### The density and volume per atom of crystals of two elements

The following table gives calculated density and volume per atom for 8 crystals of two elements. The calculations used PBE as implemented in the unnamed plane-wave code. The mean atomic mass is not a calculated result but follows directly from the chemical formula.

```json
[
  {"crystal": "Hg2S (F-43m)", "density (g/cm³)": 5.959, "mean atomic mass (u)": 144.41, "volume per atom (Å³)": 40.24},
  {"crystal": "NaHf (rock salt)", "density (g/cm³)": 6.667, "mean atomic mass (u)": 100.74, "volume per atom (Å³)": 25.09},
  {"crystal": "TeF (zinc blende)", "density (g/cm³)": 4.942, "mean atomic mass (u)": 73.30, "volume per atom (Å³)": 24.63},
  {"crystal": "Bi3F2 (P-3m1)", "density (g/cm³)": 9.005, "mean atomic mass (u)": 132.99, "volume per atom (Å³)": 24.52},
  {"crystal": "GaAs2 (fluorite)", "density (g/cm³)": 5.658, "mean atomic mass (u)": 73.19, "volume per atom (Å³)": 21.48},
  {"crystal": "Be5Te (P321)", "density (g/cm³)": 3.956, "mean atomic mass (u)": 28.78, "volume per atom (Å³)": 12.08},
  {"crystal": "Be2S (I4/mcm)", "density (g/cm³)": 2.477, "mean atomic mass (u)": 16.69, "volume per atom (Å³)": 11.19},
  {"crystal": "TaN (I4_1md)", "density (g/cm³)": 14.813, "mean atomic mass (u)": 97.48, "volume per atom (Å³)": 10.93}
]
```

On the whole, the density increases with the mean atomic mass, though the trend admits exceptions. Take Hg2S and TaN. The mean atomic mass of Hg2S is higher, 144.41 u against 97.48 u, but its density, 5.959 g/cm³, is lower than that of TaN, 14.813 g/cm³. Although its atoms are heavier, Hg2S is the less dense of the two because they take up more room, with a volume per atom of 40.24 Å³ against 10.93 Å³ for TaN. The density is highest for TaN, with 14.813 g/cm³, and lowest for Be2S, with 2.477 g/cm³.